A table of maximum shift of a host atom, outward shift of the neighbours and defect formation energy for point defects in crystals that contain nitrogen

Here we have 11 point defects in crystals that contain nitrogen, and for each one the maximum shift of a host atom, outward shift of the neighbours and defect formation energy were calculated with MACE-MPA-0, using MACE.

```
crystal     crystal structure                                                                          defect  max. shift of a host atom (Å)  mean outward shift of neighbours (Å)  defect formation energy (eV)
AlIn2N3                  P3m1                               Al-on-In antisite (site 1 of 2), cell of 24 atoms                            0.3                                -0.212                         -3.05
Hf2CN                    R-3m                                               N-on-C antisite, cell of 28 atoms                            0.0                                 0.021                         -1.70
GaAl3N4                 Pm-3m                                             Ga-on-Al antisite, cell of 32 atoms                            0.0                                 0.034                          2.54
ZrTiN2                 P4/mmm                                                    Zr vacancy, cell of 31 atoms                            0.1                                 0.002                          3.44
AlGa3In4N8               P3m1                               In-on-Ga antisite (site 3 of 3), cell of 48 atoms                            0.2                                 0.160                          0.86
Al2PN                      Cm  Al-on-P antisite, −2.25% biaxial strain in the (10-10) plane, cell of 32 atoms                            0.8                                -0.237                          1.93
YIn2N3                  P-3m1                              N vacancy (next to 3 In and 3 Y), cell of 23 atoms                            0.1                                 0.022                          1.98
AlGaPN                   Pmm2                                               P-on-N antisite, cell of 32 atoms                            0.4                                 0.328                          0.49
In3SbAsN                 P3m1                                                     N vacancy, cell of 23 atoms                            0.9                                 0.028                         -1.07
ZrTiCN                    R3m                                                     C vacancy, cell of 27 atoms                            0.2                                 0.120                          1.37
WMoN2                    P3m1                                                    Mo vacancy, cell of 35 atoms                            0.3                                 0.053                          1.21
```

In this table the outward shift of the neighbours and the defect formation energy don't show any clear relation to each other. The mean outward shift of the neighbours is 0.174 Å for the 3 crystals that contain gallium and -0.025 Å for all the rest.